# Crystals that contain silicon: formation energy, extinction coefficient at 193 nm and mean nearest-neighbour distance

This table holds formation energy, extinction coefficient at 193 nm and mean nearest-neighbour distance for 13 crystals that contain silicon. The values come from r2SCAN calculations in VASP.

```
crystal	formation energy (eV/atom)	extinction coefficient at 193 nm	mean nearest-neighbour distance (Å)
MgCd7Si4 (P-43m)	0.16	1.99	2.762
Si3Sn3P8 (Pm)	0.11	2.47	2.311
Mo3SiGe5 (C2)	-0.10	3.59	2.614
CdSiAs2 (I-42d)	-0.20	2.41	2.437
CdCu2SiTe4 (Aem2)	-0.21	2.13	2.595
MoSiGe (P3_212)	-0.21	3.63	2.601
SiC (zinc blende)	-0.36	1.03	1.886
CuSiPS (R3m)	-0.43	2.22	2.159
Si3Sn3N8 (Pm)	-0.45	0.76	1.813
SiN2 (Pa-3)	-0.68	0.01	1.614
Ca2Ag3AuSi2S8 (P2)	-0.94	1.66	2.310
ZnSiN2 (Pna2_1)	-1.01	0.86	1.813
Ca6SiSnO2 (P4/mmm)	-1.73	1.63	2.578
```

- The extinction coefficient at 193 nm ranges from 0.01 for SiN2 to 3.63 for MoSiGe.
- The extinction coefficient at 193 nm tends to be higher where the mean nearest-neighbour distance is larger.
- Compare MgCd7Si4 and Si3Sn3P8: the mean nearest-neighbour distance is 2.762 Å against 2.311 Å, the extinction coefficient at 193 nm 1.99 against 2.47, so MgCd7Si4 combines a larger mean nearest-neighbour distance with an extinction coefficient at 193 nm that is lower.
- Likewise, Ca6SiSnO2 has a larger mean nearest-neighbour distance than CuSiPS (2.578 Å against 2.159 Å), while its extinction coefficient at 193 nm is lower: 1.63 against 2.22.
- MoSiGe and Ca6SiSnO2 have nearly the same mean nearest-neighbour distance (2.601 Å and 2.578 Å) but clearly different extinction coefficient at 193 nm: 3.63 against 1.63.
- The extinction coefficient at 193 nm averages 0.54 over the 3 crystals that contain nitrogen and 2.28 over all others.